**Table of distance to the site's neighbours, change in volume per atom and maximum gap near the Fermi level for phosphorus-doped crystals that contain germanium**

The table lists 6 phosphorus-doped crystals that contain germanium with their distance to the site's neighbours, change in volume per atom and maximum gap near the Fermi level. Every value comes from my PBE calculations in CP2K.

| crystal | crystal structure | defect | mean distance to neighbours (Å) | change in volume (%) | max. gap near the Fermi level (eV) |
|---|---|---|---|---|---|
| Si3Ge | Pmm2 | P-doped, +1% biaxial strain in the (100) plane, cell of 32 atoms | 2.36 | -0.49 | 0.384 |
| Ge3TeSeS | Cm | P-doped, cell of 24 atoms | 2.52 | -3.06 | 0.419 |
| SiGe | zinc blende | P-doped, cell of 32 atoms | 2.37 | -1.16 | 0.567 |
| Si2Ge | P-3m1 | P-doped, +1% biaxial strain in the (0001) plane, cell of 24 atoms | 2.39 | -0.68 | 0.499 |
| Si5Ge | I-4m2 | P-doped, cell of 30 atoms | 2.39 | -0.73 | 0.654 |
| Si7Ge | P-43m | P-doped, cell of 64 atoms | 2.36 | -0.65 | 0.377 |

P-doped Si3Ge comes out on top in change in volume per atom at -0.49 %, while P-doped Ge3TeSeS sits at the bottom with -3.06 %. I see a general trend: a larger distance to the site's neighbours usually comes with a smaller change in volume per atom. P-doped Si2Ge and P-doped SiGe don't fit the trend. Although P-doped Si2Ge has the larger distance to the site's neighbours (2.39 Å versus 2.37 Å), its change in volume per atom is larger: -0.68 % against -1.16 %.